Calculated formation energy, lattice parameter a and band gap are given for 14 crystals with the zinc-blende structure. The calculations were done with PBE+D3(BJ) in VASP. The mean atomic mass is not a result of the calculations. It follows from the formula.

| crystal | formation energy (eV/atom) | a (Å) | mean atomic mass (u) | band gap (eV) |
|---|---|---|---|---|
| LuS | -1.5764 | 5.9044 | 103.5 | 0.00 |
| ZnO | -1.4411 | 4.5949 | 40.7 | 0.65 |
| ZnSe | -0.6554 | 5.6619 | 72.2 | 1.30 |
| MoN | -0.1153 | 4.6177 | 55.0 | 0.00 |
| SiC | -0.3198 | 4.3480 | 20.0 | 1.35 |
| CuBr | -0.3211 | 5.6288 | 71.7 | 0.53 |
| LuTe | -0.6322 | 6.6438 | 151.3 | 0.00 |
| ZnS | -0.8666 | 5.3797 | 48.7 | 2.17 |
| BiI | 0.4295 | 7.4337 | 167.9 | 0.00 |
| InSe | -0.2194 | 6.5039 | 96.9 | 0.00 |
| HgO | -0.2040 | 5.2677 | 108.3 | 0.00 |
| BiTe | 0.3026 | 7.1268 | 168.3 | 0.00 |
| HgS | -0.1925 | 5.9253 | 116.3 | 0.00 |
| BeO | -2.7856 | 3.7982 | 12.5 | 6.89 |

- The lattice parameter a ranges from 3.7982 Å for BeO to 7.4337 Å for BiI.
- When the crystals are compared, a larger lattice parameter a is usually matched by a higher mean atomic mass.
- ZnSe is an exception. Its lattice parameter a is larger than that of HgO (5.6619 Å against 5.2677 Å). Yet its mean atomic mass, 72.2 u, is lower than that of HgO, 108.3 u.
- Down one group, with all else kept, the lattice parameter a rises step by step: ZnO 4.5949 Å, ZnS 5.3797 Å, ZnSe 5.6619 Å.
- If only the 3 crystals that contain oxygen are taken, the mean lattice parameter a is 4.5536 Å. For the others, the mean is 5.9249 Å.

It is known that PBE+D3(BJ) usually gives band gaps smaller than those measured.